Calculated formation energy, Debye temperature, elastic constant C33 and longitudinal speed of sound of crystals of space group P3m1

Calculations with PET-OMat-S, carried out in UPET, gave the formation energy, Debye temperature, elastic constant C33 and longitudinal speed of sound of 17 crystals of space group P3m1 shown in the table.

| crystal | formation energy (eV/atom) | elastic Debye temperature (K) | C33 (GPa) | longitudinal speed of sound (km/s) |
|---|---|---|---|---|
| VSi5C6 | -0.147 | 935.0 | 463.8 | 10.6 |
| TiTaN | -1.157 | 444.3 | 410.9 | 5.9 |
| Ta3NbN2 | -0.829 | 341.7 | 398.8 | 5.1 |
| TiTaC | -0.637 | 405.9 | 363.0 | 5.5 |
| Al2RhIr | -0.354 | 316.1 | 352.1 | 4.8 |
| Al3NiCuRu | -0.510 | 315.9 | 285.7 | 5.5 |
| GaB5As3P3 | -0.093 | 611.5 | 270.1 | 7.4 |
| InNiAgPd | 0.029 | 216.1 | 192.7 | 3.8 |
| GaAlAs2 | -0.402 | 347.1 | 137.6 | 5.2 |
| Zn3HgSeS3 | -0.591 | 255.0 | 118.2 | 4.2 |
| Zn6Se5S | -0.721 | 275.8 | 111.9 | 4.4 |
| Mg2Zn2TeS3 | -0.912 | 286.8 | 101.4 | 4.8 |
| MgCd2CuS4 | -0.659 | 233.8 | 90.3 | 4.4 |
| Al2In4Sb3As3 | -0.183 | 232.3 | 89.6 | 4.0 |
| Mg3Cd3TeS5 | -0.964 | 238.7 | 81.7 | 4.4 |
| ZnCdTe2 | -0.450 | 180.8 | 75.9 | 3.3 |
| MgHgSe2 | -0.710 | 179.9 | 70.8 | 3.4 |

With 463.8 GPa, VSi5C6 showed the highest elastic constant C33 of all entries. At the other end, the elastic constant C33 of MgHgSe2 was 70.8 GPa. When the crystals were compared pairwise, the one with the higher Debye temperature usually also had the higher elastic constant C33. The trend was broken by GaB5As3P3 and Ta3NbN2: although the Debye temperature was higher for GaB5As3P3 (611.5 K) than for Ta3NbN2 (341.7 K), the elastic constant C33 of GaB5As3P3 was lower, at 270.1 GPa against 398.8 GPa. Another exception concerned Mg2Zn2TeS3 and InNiAgPd. The Debye temperature of Mg2Zn2TeS3, 286.8 K, was higher than the 216.1 K of InNiAgPd, whereas its elastic constant C33, 101.4 GPa, was lower than the 192.7 GPa found for InNiAgPd. With 341.7 K and 347.1 K, Ta3NbN2 and GaAlAs2 hardly differed in Debye temperature. Their elastic constant C33, however, was 398.8 GPa and 137.6 GPa.